For 14 crystals that contain zinc, volumes per atom were computed at the Stillinger-Weber level with LAMMPS, as listed below. Mean atomic mass needs no calculation. The formula fixes it.

```
crystal            volume per atom (Å³)  mean atomic mass (u)
ZnSe (P6_222)                      21.6                    72
Zn4Se3S (P-43m)                    22.1                    66
CdZnS2 (F-43m)                     22.2                    60
ZnCd3Se2S2 (Cm)                    24.9                    78
Zn6Te3Se2S (P31m)                  25.2                    80
Zn2Cd3Se5 (R3m)                    25.6                    86
ZnCd4Se4S (Cm)                     26.0                    86
Zn5Te3Se2 (R3m)                    26.1                    87
Zn7Te5Se2 (R3m)                    26.7                    90
Zn2Hg2TeSe3 (Pm)                   26.8                   112
ZnCd2Te2S (P3m1)                   28.9                    96
Zn2Cd4Te3Se3 (Cm)                  28.9                   100
Zn3CdTe4 (Pmm2)                    29.7                   102
ZnCd2Te3 (C2)                      32.0                   112
```

ZnCd2Te3 has the largest volume per atom in the table, 32.0 Å³, and ZnSe the smallest, 21.6 Å³. Where the volume per atom is larger, the mean atomic mass is usually higher too. Compare CdZnS2 with ZnSe: volume per atom 22.2 Å³ and 21.6 Å³, mean atomic mass 60 u and 72 u. Here the larger volume per atom comes with the lower mean atomic mass. The calculations leave open whether all of these crystals can be made. A few exist only on paper.